For 8 germanium-doped crystals I calculated the maximum atomic spin moment, maximum gap near the Fermi level and substitution energy with PBE, using GPAW 26.7.0, and collected the results in the table below.

| crystal | crystal structure | defect | max. spin moment of an atom (μB) | max. gap near the Fermi level (eV) | substitution energy (eV) |
|---|---|---|---|---|---|
| BAs | – | Ge-doped, sheet, cell of 32 atoms | 0.1 | 0.7 | 0.7 |
| NaMgBO3 | C2/c | Ge-doped, cell of 36 atoms | 0.2 | 2.1 | 4.7 |
| BiPO5 | Cc | Ge-doped, cell of 42 atoms | 0.1 | 1.8 | 1.5 |
| AlBO3 | R-3c | Ge-doped, cell of 40 atoms | 0.3 | 3.3 | 5.8 |
| LiP5 | Pna2_1 | Ge-doped, cell of 24 atoms | 0.1 | 0.2 | 1.0 |
| V3Sb3N8 | R3 | Ge-doped, cell of 28 atoms | 0.2 | 1.0 | 1.7 |
| Al3BiO6 | R3 | Ge-doped, cell of 40 atoms | 0.2 | 1.6 | 0.3 |
| Ba3SrNb2O9 | P-3m1 | Ge-doped, cell of 30 atoms | 0.1 | 2.9 | 6.2 |

The highest substitution energy in the table belongs to Ge-doped Ba3SrNb2O9 (6.2 eV). The lowest belongs to Ge-doped Al3BiO6 (0.3 eV). On the whole, substitution energy and maximum gap near the Fermi level rise together here. Where the substitution energy is higher, the maximum gap near the Fermi level is usually larger as well. Ge-doped LiP5 and Ge-doped Al3BiO6 go against the trend. The substitution energy is higher for Ge-doped LiP5 (1.0 eV versus 0.3 eV), but the maximum gap near the Fermi level of Ge-doped LiP5 (0.2 eV) is smaller than that of Ge-doped Al3BiO6 (1.6 eV). If you take the 5 entries that contain oxygen, their substitution energy averages 3.7 eV. For the others the average is 1.1 eV.

Note on conventions: neutral defects only, and energies relative to the pure elements as the source or sink of atoms.